Values of effective electron mass, density, minimum direct gap and mean nearest-neighbour distance for a set of crystals of space group R-3m that contain sulfur

Below are the effective electron mass, density, minimum direct gap and mean nearest-neighbour distance of 10 crystals of space group R-3m that contain sulfur. None of these numbers comes from experiment. They were all calculated in VASP at the r2SCAN level.

```
crystal     electron mass (mₑ)  density (g/cm³)  minimum direct gap (eV)  mean nearest-neighbour distance (Å)
KBiS2                    0.268            4.758                    2.102                               2.9375
MgHgS2                   0.289            4.982                    2.329                               2.3920
Mg4SnSe3S2               0.392            4.159                    2.245                               2.7103
RbPt2S3                  0.502            6.468                    1.449                               2.5313
NaYbS2                   0.513            4.992                    3.703                               2.7419
CsLaS2                   0.578            4.242                    3.017                               3.0828
TiSn3S8                  0.589            4.001                    0.921                               2.5112
Rb2ZnSeSO6               0.603            4.363                    4.595                               1.9157
YCuS2                    0.696            3.538                    2.601                               2.2734
ScCuS2                   0.749            3.288                    2.139                               2.2362
```

The effective electron mass and the density tend to move in opposite directions in this table. A crystal with a larger effective electron mass will most often have a lower density. A few may break the pattern. Here is a case that breaks the rule. RbPt2S3 has an effective electron mass of 0.502 mₑ, KBiS2 one of 0.268 mₑ. So the effective electron mass is larger for RbPt2S3. Its density is 6.468 g/cm³, though, and that is higher than 4.758 g/cm³ for KBiS2. Start with the extremes. RbPt2S3 has the highest density in the table, at 6.468 g/cm³. ScCuS2 has the lowest, at 3.288 g/cm³.